Results for crystals of three elements: density and mean nearest-neighbour distance

For 9 crystals of three elements, the density and mean nearest-neighbour distance were calculated with r2SCAN using GPAW. The results are tabulated below. The mean atomic masses were derived from the formulas alone.

| crystal | structure | density (g/cm³) | mean nearest-neighbour distance (Å) | mean atomic mass (u) |
|---|---|---|---|---|
| PbTiO3 | Amm2 | 7.966 | 1.977 | 60.61 |
| PbSb2O6 | P-31m | 6.906 | 2.054 | 60.75 |
| Mn3PtO | P-4m2 | 9.193 | 2.191 | 75.18 |
| Al2InP3 | P3m1 | 3.263 | 2.394 | 43.62 |
| CsBiF4 | R-3m | 5.824 | 2.429 | 69.65 |
| Ti5Se3S | Cm | 5.285 | 2.535 | 56.48 |
| Na4Se5S | Cm | 3.535 | 2.592 | 51.89 |
| Ag2HgSn | F-43m | 10.534 | 3.014 | 133.76 |
| KPbBi | Imma | 7.042 | 3.498 | 151.76 |

Where the density was higher, the mean atomic mass was usually higher too. Against this, PbTiO3 had a higher density than CsBiF4 (7.966 g/cm³ and 5.824 g/cm³), while its mean atomic mass was lower (60.61 u and 69.65 u). Despite heavier atoms, CsBiF4 fell below PbTiO3 in density. The larger volume per atom of CsBiF4, 19.9 Å³ against 12.6 Å³, explained this, as density is the mean atomic mass over the volume per atom. PbSb2O6 and KPbBi had nearly the same density (6.906 g/cm³ and 7.042 g/cm³) but clearly different mean atomic masses (60.75 u and 151.76 u). Of all entries, Ag2HgSn gave the highest density (10.534 g/cm³) and Al2InP3 the lowest (3.263 g/cm³). For the 3 entries that contain oxygen, the mean density came to 8.022 g/cm³. For the others it came to 5.914 g/cm³.